## Calculated elastic constant C12, Poisson's ratio and elastic constant C13 of crystals of three elements

The table covers 10 crystals of three elements. Each row gives elastic constant C12, Poisson's ratio and elastic constant C13 as calculated with SevenNet-0, using SevenNet.

```
crystal    structure  C12 (GPa)  Poisson's ratio  C13 (GPa)
MgCdSe2        P-4m2         27            0.342         38
Pb2TeSe       P4/mmm         44            0.287         14
MgHgO2          R-3m         46            0.383         54
Si3SnC4          R3m         46            0.329          3
CaCuSe2       P4/mmm         63            0.407         23
TiNb2C          R-3m        146            0.400        127
HfVO4           R-3m        198            0.354        207
Co3Ni3Ru2       P4mm        204            0.375        201
TaNb2Ru3      P4/mmm        212            0.466        214
Mn3Fe3Ni2       P4mm        237            0.346        241
```

The elastic constant C13 ranges from 3 GPa for Si3SnC4 up to 241 GPa for Mn3Fe3Ni2. Crystals with a higher elastic constant C12 mostly have a higher elastic constant C13 as well, though not without exception.

Against this tendency, Si3SnC4 has a higher elastic constant C12 than MgCdSe2 (46 GPa against 27 GPa) and yet a lower elastic constant C13 (3 GPa against 38 GPa). The crystals that contain selenium (3 of them) have a mean elastic constant C13 of 25 GPa, the others one of 150 GPa.